For 7 point defects in crystals that contain tantalum, the change in volume per atom and distance to the site's neighbours given here were computed with HSE06, using the unnamed code.

```json
[
  {"crystal": "TaNb3Al12", "crystal structure": "P2/m", "defect": "Ni-doped, cell of 32 atoms", "change in volume (%)": -0.21, "mean distance to neighbours (Å)": 2.7926},
  {"crystal": "Ta", "crystal structure": "bcc", "defect": "Co-doped, cell of 32 atoms", "change in volume (%)": -1.45, "mean distance to neighbours (Å)": 2.7809},
  {"crystal": "TaSi4C5", "crystal structure": "P3m1", "defect": "Ga-doped, cell of 40 atoms", "change in volume (%)": -0.92, "mean distance to neighbours (Å)": 2.0303},
  {"crystal": "Ta2GaC", "crystal structure": "P6_3/mmc", "defect": "Sn-doped, cell of 32 atoms", "change in volume (%)": 1.19, "mean distance to neighbours (Å)": 2.9921},
  {"crystal": "Ta2NbW5", "crystal structure": "P2/m", "defect": "12.5% Hf", "change in volume (%)": 0.52, "mean distance to neighbours (Å)": 2.8245},
  {"crystal": "Ta5Si3", "crystal structure": "I4/mcm", "defect": "Al-doped, cell of 32 atoms", "change in volume (%)": 0.63, "mean distance to neighbours (Å)": 2.7907},
  {"crystal": "Ta2Nb4C3", "crystal structure": "Cm", "defect": "Mo-doped, cell of 27 atoms", "change in volume (%)": -0.77, "mean distance to neighbours (Å)": 2.1461}
]
```

As a rule, though with exceptions, a crystal whose distance to the site's neighbours is larger also has a larger change in volume per atom. Not every pair follows it, however. For Ni-doped TaNb3Al12 the distance to the site's neighbours is 2.7926 Å and for Al-doped Ta5Si3 it is 2.7907 Å, so Ni-doped TaNb3Al12 has the larger distance to the site's neighbours, but its change in volume per atom of -0.21 % is smaller than the 0.63 % found for Al-doped Ta5Si3.